Results for crystals that contain tellurium: band gaps

The table lists band gaps for 16 crystals that contain tellurium, calculated with HSEsol in VASP. Relaxation of the structures had been done separately with PBEsol. Unlike the other columns, the mean atomic mass does not come from the calculations but from the formula.

| crystal | structure | mean atomic mass (u) | band gap (eV) |
|---|---|---|---|
| In2CdTe4 | I-4 | 121.78 | 1.4 |
| Pb4TeSe3 | C2/m | 149.16 | 0.7 |
| Pb2TeS | R-3m | 143.51 | 0.8 |
| MgTe | wurtzite | 75.95 | 3.2 |
| GeAs2Te2S2 | Cm | 77.40 | 0.1 |
| NaYbTe2 | R-3m | 112.81 | 1.8 |
| Mg6Te5Se | Cm | 71.90 | 3.0 |
| Cd3Hg3TeSe2S3 | P31m | 110.06 | 0.5 |
| ZnTe | P6_3mc | 96.49 | 2.2 |
| Li2Te | antifluorite | 47.16 | 3.1 |
| ZnCdTe2 | R3m | 108.25 | 1.5 |
| Pb2TeS | C2/m | 143.51 | 0.8 |
| Ni3TeO6 | R3 | 39.97 | 2.3 |
| MgZnTe2 | R3m | 86.22 | 2.2 |
| ZnGa2Te4 | I-4 | 102.18 | 1.6 |
| K3La2YTe6 | C2/m | 104.13 | 2.1 |

MgTe has the largest band gap, at 3.2 eV. GeAs2Te2S2 has the smallest, at 0.1 eV. Where the band gap is larger, the mean atomic mass is usually lower. The tendency does not hold for NaYbTe2 compared with GeAs2Te2S2. With band gap values of 1.8 eV and 0.1 eV, their mean atomic masses are 112.81 u and 77.40 u, so the mean atomic mass of NaYbTe2 is higher. The mean band gap is 0.6 eV among the 4 crystals that contain sulfur and 2.1 eV among the rest.